This entry holds the Debye temperature, volume per atom, refractive index and longitudinal speed of sound of 16 crystals that contain aluminium, as calculated with PBE in VASP 6.6.1. These results say nothing about whether every one of these crystals can actually be made, and some are known only from calculations.

| crystal | elastic Debye temperature (K) | volume per atom (Å³) | long-wavelength refractive index | longitudinal speed of sound (km/s) |
|---|---|---|---|---|
| AlBO3 (R-3c) | 1020.1 | 8.150 | 1.79 | 10.5 |
| BaTiAlBO6 (R3) | 342.5 | 13.514 | 1.85 | 5.5 |
| ScAlGa2O6 (R3) | 644.3 | 10.172 | 2.07 | 7.9 |
| LaAlO3 (cubic perovskite) | 664.0 | 11.067 | 2.19 | 7.5 |
| AlAuC2N4 (C2/m) | 413.8 | 12.290 | 2.20 | 5.3 |
| Al3BN4 (P-43m) | 1043.3 | 9.383 | 2.20 | 11.3 |
| ScAlGa2N4 (P-42m) | 585.0 | 12.188 | 2.45 | 7.6 |
| Sc2Al3In3N8 (Cmm2) | 496.0 | 13.502 | 2.53 | 6.9 |
| HfAl2GeO6 (P4/mmm) | 644.5 | 9.935 | 2.64 | 7.3 |
| InAlN2 (R-3m) | 647.3 | 10.716 | 2.75 | 7.4 |
| Al4AsP3 (Cm) | 490.4 | 21.490 | 2.91 | 7.2 |
| Al2InP3 (P3m1) | 417.3 | 22.595 | 2.99 | 6.3 |
| Al7As5P2 (R3m) | 417.8 | 22.745 | 3.02 | 6.2 |
| Al4As3P (P-43m) | 413.4 | 22.832 | 3.03 | 6.2 |
| AlGa2P3 (I-4m2) | 455.8 | 20.869 | 3.12 | 6.5 |
| Al2Ga3InP6 (Pm) | 422.2 | 21.693 | 3.14 | 6.2 |

The refractive index is highest for Al2Ga3InP6, with 3.14, and lowest for AlBO3, with 1.79. Broadly, a larger volume per atom comes with a higher refractive index in this table, although the pattern is not strict. For BaTiAlBO6 and HfAl2GeO6 the order is different: BaTiAlBO6 has the larger volume per atom (13.514 Å³ versus 9.935 Å³), while its refractive index (1.85) is lower than that of HfAl2GeO6 (2.64). Among the 6 crystals that contain phosphorus, the mean refractive index is 3.04, compared with 2.27 for the remaining ones.